Point defects in crystals that contain magnesium, change in volume per atom and distance to the site's neighbours

This table holds the calculated change in volume per atom and distance to the site's neighbours of 12 point defects in crystals that contain magnesium. The calculations were done in UPET at the PET-OMat-S+D3(BJ) level.

| crystal | crystal structure | defect | change in volume (%) | mean distance to neighbours (Å) |
|---|---|---|---|---|
| Mg4Te3S | P3m1 | Se-doped, cell of 32 atoms | -1.6 | 2.5746 |
| CaMgC2O6 | R-3 | B-doped, cell of 40 atoms | 0.8 | 1.3795 |
| MgSiP2 | I-42d | 25% In | 5.9 | 2.5157 |
| MgSiN2 | I-42d | 12.5% Al | 1.6 | 1.8670 |
| MgZnSe2 | P3m1 | 5.56% Ga | -0.4 | 2.4400 |
| MgZnO2 | R-3m | 12.5% Au, −1.5% biaxial strain in the (0001) plane | 1.9 | 2.2840 |
| MgO | rock salt | Pd-doped, cell of 54 atoms | 1.4 | 2.2156 |
| Mg2As2O7 | C2/m | 7.14% P | 6.1 | 2.2357 |
| MgHg4S5 | I-4m2 | 20% P | -0.9 | 2.5114 |
| MgTa2O6 | P4_2/mnm | 12.5% Zr | 1.3 | 2.0869 |
| Mg8SiGe3 | Pm-3m | Sb-doped, cell of 24 atoms | 2.8 | 2.8857 |
| Mg3Te2Se | Imm2 | Li-doped, cell of 30 atoms | -0.7 | 2.6387 |

The change in volume per atom is largest for Mg2As2O7 with 7.14% P (6.1 %) and smallest for Se-doped Mg4Te3S (-1.6 %). If you sort the crystals by distance to the site's neighbours, the change in volume per atom does not rise or fall in any clear pattern. Among the entries, 3 crystals contain silicon. Their change in volume per atom averages 3.4 %, and that of the other crystals 0.9 %.